Here you will find 9 point defects in crystals that contain cadmium, each with its maximum shift of a host atom, outward shift of the neighbours and maximum gap near the Fermi level as calculated in Quantum ESPRESSO at the LDA level.

| crystal | crystal structure | defect | max. shift of a host atom (Å) | mean outward shift of neighbours (Å) | max. gap near the Fermi level (eV) |
|---|---|---|---|---|---|
| MgZn3Cd2O6 | P3m1 | Zn vacancy (site 1 of 3), cell of 35 atoms | 0.365 | 0.3 | 0.4 |
| MgZn4CdO6 | P3m1 | Zn vacancy (site 3 of 4), cell of 35 atoms | 0.262 | 0.2 | 0.6 |
| CdSnO3 | R-3 | Sn vacancy, cell of 39 atoms | 0.315 | 0.2 | 0.9 |
| ZnCd3S4 | Cm | Cd-on-Zn antisite, cell of 32 atoms | 0.175 | 0.2 | 1.1 |
| Cd2SeS | Pmn2_1 | Se-on-S antisite, cell of 32 atoms | 0.090 | 0.1 | 0.6 |
| Zn3CdO4 | P3m1 | Zn-on-Cd antisite, cell of 32 atoms | 0.242 | −0.2 | 0.3 |
| Cd6TeSe2S3 | Cm | S vacancy (site 1 of 3), cell of 35 atoms | 0.794 | −0.2 | 0.8 |
| Al2CdS4 | spinel | S vacancy, cell of 27 atoms | 1.150 | −0.2 | 1.3 |
| Cd4Te3Se | R3m | Cd vacancy (site 1 of 2), −3% biaxial strain in the (111) plane, cell of 31 atoms | 0.402 | −0.3 | 0.4 |

The maximum gap near the Fermi level does not follow the maximum shift of a host atom in any clear way here. Averaged over the 4 crystals that contain sulfur, the maximum gap near the Fermi level is 1.0 eV. For the rest it is 0.5 eV. The maximum gap near the Fermi level ranges from 0.3 eV for the Zn-on-Cd antisite in Zn3CdO4 up to 1.3 eV for the S vacancy in Al2CdS4.